## Crystals of space group P3m1: Poisson's ratio, elastic constant C13, minimum optical phonon frequency and elastic constant C44

The table below lists the Poisson's ratio, elastic constant C13, minimum optical phonon frequency and elastic constant C44 of 15 crystals of space group P3m1, as calculated with PBEsol in the unnamed plane-wave code.

```
crystal	Poisson's ratio	C13 (GPa)	min. optical phonon at Γ (cm⁻¹)	C44 (GPa)
Ti3NbAl2N2	0.217	103.7	98	137
Ti3TaAl2N2	0.220	104.4	89	141
ZrTaNb2N4	0.244	166.3	101	182
Al2Ga4Sb3P3	0.261	29.9	33	28
Ga2InSbAs2	0.271	29.7	32	26
Ta3MoC2	0.273	158.9	75	129
V3WSi2C2	0.273	190.1	109	198
Si4GeC	0.275	61.7	81	54
GaIn5SbAs5	0.296	29.6	24	21
Ti2Si3C5	0.302	115.6	87	56
In3NiCu	0.310	55.9	93	48
TiCoN2	0.332	174.8	152	73
Zn3Cd3Se2S4	0.345	43.7	27	18
Mg2ZnCdS4	0.358	44.8	38	16
HgCdSe2	0.374	36.9	26	12
```

TiCoN2 stands at the upper end of the range, with a minimum optical phonon frequency of 152 cm⁻¹, and GaIn5SbAs5 at the lower end, with 24 cm⁻¹. Crystals with a higher minimum optical phonon frequency tend, on the whole, to have a higher elastic constant C13 as well. In3NiCu departs from this tendency. Its minimum optical phonon frequency is higher than that of Ta3MoC2 (93 cm⁻¹ against 75 cm⁻¹), yet its elastic constant C13 is lower (55.9 GPa against 158.9 GPa). The comparison of Ti3NbAl2N2 with Ti2Si3C5 likewise departs from the trend. Here Ti3NbAl2N2 exhibits the higher minimum optical phonon frequency (98 cm⁻¹ versus 87 cm⁻¹), yet its elastic constant C13 of 103.7 GPa is lower than the 115.6 GPa found for Ti2Si3C5.